**Densities of states near the Fermi level of crystals that contain lead**

We calculated densities of states near the Fermi level for 11 crystals that contain lead with PBE, using CP2K, and put the results in the table below. The atomic positions and cells were relaxed with r2SCAN first. The mean atomic mass is fixed by the formula alone and isn't an output of the calculations. One caveat: whether all of these crystals can be made is not something this kind of calculation shows, and some exist only on paper.

```
crystal    structure  DOS within 0.2 eV of the Fermi level (states/eV per atom)  mean atomic mass (u)
Sr2NbPbO6       P4mm                                                      0.120                  57.1
Sr2NbPbO6       I4/m                                                      0.201                  57.1
Si5Pb3          Pmm2                                                      0.220                  95.3
Al2PbC2        P-3m1                                                      0.230                  57.0
Ge2SnPb2C      I-4m2                                                      0.234                 115.1
ZrNbPb2O6       P4mm                                                      0.274                  69.5
TaPbS2      P6_3/mmc                                                      0.314                 113.1
Zn3Ag3Pb2       Pmm2                                                      0.317                 116.8
ZrNbPb2O6     P4/mmm                                                      0.351                  69.5
Rh3Pb2Te2       R-3m                                                      0.484                 139.8
WPb2          P6_222                                                      0.623                 199.4
```

In most cases, a crystal with a higher density of states near the Fermi level also has a higher mean atomic mass. It doesn't hold for ZrNbPb2O6 (P4/mmm) compared with Ge2SnPb2C. Its density of states near the Fermi level is higher (0.351 states/eV per atom against 0.234 states/eV per atom), yet its mean atomic mass, at 69.5 u, is lower than that of Ge2SnPb2C, at 115.1 u. WPb2 has the highest density of states near the Fermi level here, 0.623 states/eV per atom. At the other end is Sr2NbPbO6 (P4mm), with 0.120 states/eV per atom. If you only looked at density of states near the Fermi level, you'd call Al2PbC2 (0.230 states/eV per atom) and Ge2SnPb2C (0.234 states/eV per atom) alike. Their mean atomic mass of 57.0 u and 115.1 u says otherwise.